### Calculated density, band gap and volume per atom of crystals of space group P6_3mc

Here you will find 11 crystals of space group P6_3mc with their density, band gap and volume per atom, each value calculated using LDA as implemented in GPAW.

```
crystal	density (g/cm³)	band gap (eV)	volume per atom (Å³)
LuAuGe	13.0	0.00	18.96
SnSe2	6.3	0.00	24.24
KSnBi	5.7	0.00	35.69
In3AsP2	5.2	0.25	25.41
Ga3As2P	5.0	0.75	21.53
NbAlC2	4.8	0.23	12.53
KSnSb	4.6	0.24	33.92
KSnAs	4.4	0.40	29.43
GaS	4.1	1.31	20.78
ZrS2	4.0	0.65	21.33
KSnP	3.8	0.82	27.54
```

- Looking down the table, you will see that a smaller band gap mostly comes with a higher density, although not in every case.
- In3AsP2 runs against this trend. Its density is higher than that of NbAlC2 (5.2 g/cm³ against 4.8 g/cm³), yet its band gap is larger (0.25 eV against 0.23 eV).
- The band gap declines steadily through KSnP 0.82 eV, KSnAs 0.40 eV, KSnSb 0.24 eV, KSnBi 0.00 eV, where only one element changes, each time to the next one down the same group.

Bear in mind that LDA tends to give band gaps below the measured values.